I calculated the volumes per atom of 18 crystals that contain hafnium with PBEsol, using GPAW, and the values are collected below. The mean atomic mass is taken from the formula and is not an output of the calculations.

| crystal | mean atomic mass (u) | volume per atom (Å³) |
|---|---|---|
| Hf4CdPt (C2/m) | 170 | 19.91 |
| HfW (P4/mmm) | 181 | 18.19 |
| HfRe2 (P6_3/mmc) | 184 | 16.86 |
| ZrHf2TiSi4 (Pmm2) | 76 | 16.64 |
| HfWSiGe (P2_1/m) | 116 | 16.02 |
| HfVSiGe (Pmm2) | 83 | 15.80 |
| Hf2CoPt3Si4 (C222) | 111 | 15.03 |
| Hf8C5 (R-3m) | 114 | 15.01 |
| HfTi3Si8 (C222) | 46 | 14.37 |
| CaHf2ZnO6 (P4/mmm) | 56 | 13.47 |
| Hf2TaC3 (C2/m) | 96 | 11.80 |
| HfTaC2 (R-3m) | 96 | 11.58 |
| HfSn3O8 (P-4m2) | 55 | 11.26 |
| HfMoC2 (R-3m) | 75 | 11.09 |
| Hf3Nb2MoN6 (P-3m1) | 75 | 10.85 |
| Hf2NbGeO8 (Amm2) | 54 | 10.81 |
| Zr3HfO8 (Pm-3m) | 48 | 10.74 |
| HfSiO4 (P4/nbm) | 45 | 9.61 |

Of all entries, Hf4CdPt shows the largest volume per atom, at 19.91 Å³, while the smallest volume per atom belongs to HfSiO4, at 9.61 Å³. As a tendency, I see a larger volume per atom in the crystals whose mean atomic mass is higher. This does not hold for Hf3Nb2MoN6 and HfTi3Si8. With 75 u against 46 u, Hf3Nb2MoN6 has the higher mean atomic mass, yet its volume per atom is smaller: 10.85 Å³ against 14.37 Å³.